The table lists the net spin moment per atom and density of states near the Fermi level of 8 crystals of three elements, calculated with PBEsol in ABINIT. Before these calculations, the structures had been relaxed with a different method, PBE.

```
crystal     structure  net moment per atom (μB)  DOS within 0.2 eV of the Fermi level (states/eV per atom)
TiFeSb   half-Heusler                      0.00                                                        1.8
TiVP2            Imm2                      0.00                                                        0.9
TiFeP    half-Heusler                      0.00                                                        1.6
CrCoGe2          P2_1                      0.21                                                        0.8
FeNiB2           Amm2                      0.28                                                        0.4
TiFeSn   half-Heusler                      0.46                                                        1.1
MnRuSn4          I422                      0.49                                                        0.5
MnFeSn4          I422                      0.66                                                        0.6
```

Sorted by density of states near the Fermi level, the crystals fall roughly into the reverse order by net spin moment per atom. A higher density of states near the Fermi level usually comes with a smaller net spin moment per atom. Compare TiFeSn (density of states near the Fermi level 1.1 states/eV per atom, net spin moment per atom 0.46 μB) with CrCoGe2 (density of states near the Fermi level 0.8 states/eV per atom, net spin moment per atom 0.21 μB). The density of states near the Fermi level is higher for TiFeSn, but the net spin moment per atom is larger, contrary to the tendency.